### Single layers that contain sulfur: minimum direct gap and mean nearest-neighbour distance

Here we look at 12 single layers that contain sulfur. For each one, the table gives the minimum direct gap and mean nearest-neighbour distance, calculated with PBE using VASP 6.6.1.

| crystal | minimum direct gap (eV) | mean nearest-neighbour distance (Å) |
|---|---|---|
| Au2SO4 | 2.14 | 1.66 |
| VRhGeSnS6 | 0.45 | 2.35 |
| Al6TeSe3S2 | 2.04 | 2.43 |
| HfNb2MoSe4S4 | 0.19 | 2.52 |
| TaInSe2S2 | 0.45 | 2.52 |
| ZrPtSe3S | 0.78 | 2.53 |
| ZrSn2S6 | 1.35 | 2.59 |
| ZrSn2Se5S | 0.69 | 2.68 |
| Cd2SeS | 1.60 | 2.71 |
| Bi3SbS6 | 1.24 | 2.72 |
| SnBiSbS4 | 0.97 | 2.79 |
| In2Sb2Te5S | 0.65 | 2.84 |

It is natural to ask whether the minimum direct gap and the mean nearest-neighbour distance are linked. For the crystals in this table, there is no clear sign that they are. Among these crystals, the minimum direct gap is largest for Au2SO4, where it reaches 2.14 eV. It is smallest for HfNb2MoSe4S4, at 0.19 eV.